Crystals that contain sodium: maximum atomic spin moment and band gap on the k-point mesh

We calculated the maximum atomic spin moment and band gap on the k-point mesh of 8 crystals that contain sodium. The method was r2SCAN, and the program was VASP 6.6.1. All calculations start from structures that PBE+U had already relaxed. Gaps under 0.1 eV are given as zero. The mean atomic mass is given for reference. It is obtained from the formula, not from the calculations.

| crystal | structure | max. spin moment of an atom (μB) | gap on the k-point mesh (eV) | mean atomic mass (u) |
|---|---|---|---|---|
| NaFeF3 | Cmcm | 3.7 | 1.28 | 27 |
| Na3LiFe4O8 | C2/m | 4.1 | 1.07 | 27 |
| NaNiF3 | Pnma | 1.7 | 3.27 | 28 |
| Na6TiCr2F18 | P321 | 2.0 | 0.70 | 23 |
| KNaMnO3 | Cmcm | 2.7 | 1.21 | 28 |
| NaInNiF6 | P321 | 1.8 | 3.16 | 34 |
| Na4Ni2O5 | Fddd | 0.7 | 0.98 | 26 |
| NaSr3VO6 | R-3c | 0.0 | 2.06 | 39 |

Of all crystals listed, NaNiF3 has the largest band gap on the k-point mesh (3.27 eV). Na6TiCr2F18 has the smallest band gap on the k-point mesh (0.70 eV). There is a tendency for band gap on the k-point mesh and mean atomic mass to move in the same direction. Crystals with a larger band gap on the k-point mesh mostly show a higher mean atomic mass.

The trend does not hold for NaNiF3 and NaSr3VO6. NaNiF3 has a larger band gap on the k-point mesh than NaSr3VO6 (3.27 eV and 2.06 eV). Its mean atomic mass of 28 u is still lower than the 39 u of NaSr3VO6. Of the crystals listed, 3 contain nickel. These have a mean band gap on the k-point mesh of 2.47 eV, compared with 1.26 eV for the remainder.